# Crystals that contain aluminium and their calculated density, effective hole mass, band gap and volume per atom

The table below lists the density, effective hole mass, band gap and volume per atom of 9 crystals that contain aluminium, all of which were calculated with PBE in VASP.

```
crystal,structure,density (g/cm³),hole mass (mₑ),band gap (eV),volume per atom (Å³)
AlGaInN3,Cc,5.6,0.443,1.57,12.592
ScAl5N6,R32,3.5,0.500,2.76,10.550
La2YAlO6,R-3,6.1,1.458,4.25,13.313
Al4Sb3P,Amm2,3.8,0.181,0.32,27.679
AlGa2P3,P6_3mc,3.4,0.289,1.42,20.871
ScAl3N4,P-43m,3.3,2.056,3.25,11.609
ScAlGaInN4,Cm,6.1,0.622,1.84,10.692
Mg3Al2S6,Pnnm,2.3,1.003,3.43,20.758
LaAl2BiO6,P-3m1,6.1,1.998,2.25,13.497
```

- Looking across the table, the effective hole mass and the band gap mostly move together, so that a larger effective hole mass usually comes with a larger band gap.
- The comparison between ScAl3N4 and La2YAlO6 runs the other way. Although the effective hole mass of ScAl3N4 is larger, at 2.056 mₑ against 1.458 mₑ, its band gap is smaller, at 3.25 eV against 4.25 eV.
- Among these crystals, La2YAlO6 has the largest band gap, at 4.25 eV, while Al4Sb3P has the smallest, at 0.32 eV.